### Crystals of space group C2/m that contain sulfur and their calculated minimum direct gap, formation energy, volume per atom and density

For 13 crystals of space group C2/m that contain sulfur, the table gives the minimum direct gap, formation energy, volume per atom and density as obtained from PBEsol calculations carried out with VASP.

```
crystal      minimum direct gap (eV)  formation energy (eV/atom)  volume per atom (Å³)  density (g/cm³)
Pb6Te3Se2S                       0.4                       -0.45                  30.3             8.28
Pb4Te2SeS                        0.4                       -0.45                  30.1             8.25
Pb7Te2S5                         0.2                       -0.47                  27.8             7.97
Pb5SeS4                          0.2                       -0.55                  26.2             7.87
Ba2LaAg5S6                       1.4                       -1.09                  22.9             5.94
BaW2S6                           0.8                       -0.87                  24.3             5.30
GaInS3                           0.3                       -0.52                  21.0             4.44
Mg2ZnCdS4                        1.2                       -0.99                  17.6             4.17
Sr2SO5                           3.1                       -2.41                  15.3             3.90
Zn3Sb2S2Cl8                      2.8                       -0.83                  23.2             3.76
Mg3ZnS4                          1.9                       -1.24                  17.0             3.26
Sc2S3                            1.4                       -1.97                  20.5             3.02
CaH2CS3Cl                        0.4                       -0.67                  18.8             2.05
```

If the crystals are compared in pairs, the one with the higher formation energy mostly has the larger volume per atom too. GaInS3 and BaW2S6 go against this trend. GaInS3 has the higher formation energy of the two (-0.52 eV/atom against -0.87 eV/atom), yet its volume per atom, 21.0 Å³, is smaller than that of BaW2S6, 24.3 Å³. Among the entries, 4 crystals contain lead. Their formation energy averages -0.48 eV/atom, while the others average -1.18 eV/atom.